Table of band gap, volume per atom and density for crystals that contain chlorine

For 13 crystals that contain chlorine, the band gap, volume per atom and density below were calculated with vdW-DF-cx using SIESTA 5.4.2.

| crystal | band gap (eV) | volume per atom (Å³) | density (g/cm³) |
|---|---|---|---|
| CsRbCl2 (P-3m1) | 5.13 | 38.1 | 3.16 |
| K2BrCl (R-3m) | 4.82 | 33.8 | 2.38 |
| Cs2LiLaCl6 (Fm-3m) | 4.70 | 30.1 | 3.44 |
| K2NaCl3 (I4/mmm) | 5.14 | 28.8 | 1.99 |
| KInBrCl (P4mm) | 2.60 | 28.7 | 3.89 |
| Rb2SnCl6 (Fm-3m) | 2.03 | 28.7 | 3.23 |
| SnCl2 (CdI2 type) | 1.96 | 28.6 | 3.67 |
| Sc2Br3Cl3 (R3) | 2.87 | 26.5 | 3.41 |
| Rb2WCl6 (Fm-3m) | 0.00 | 26.3 | 3.98 |
| Mn2SbCl (P4mm) | 0.00 | 21.8 | 5.08 |
| PdBrCl (P3m1) | 0.00 | 21.7 | 5.65 |
| CoCl2 (CdI2 type) | 0.00 | 18.8 | 3.82 |
| CaTiCl2O2 (Pmm2) | 1.37 | 18.5 | 2.85 |

The band gap mostly follows the volume per atom, being larger in crystals whose volume per atom is larger. Against this, Rb2WCl6 has a larger volume per atom than CaTiCl2O2 (26.3 Å³ against 18.5 Å³) but a smaller band gap (0.00 eV against 1.37 eV). Of these crystals, CsRbCl2 has the largest volume per atom, at 38.1 Å³, and CaTiCl2O2 the smallest volume per atom, at 18.5 Å³.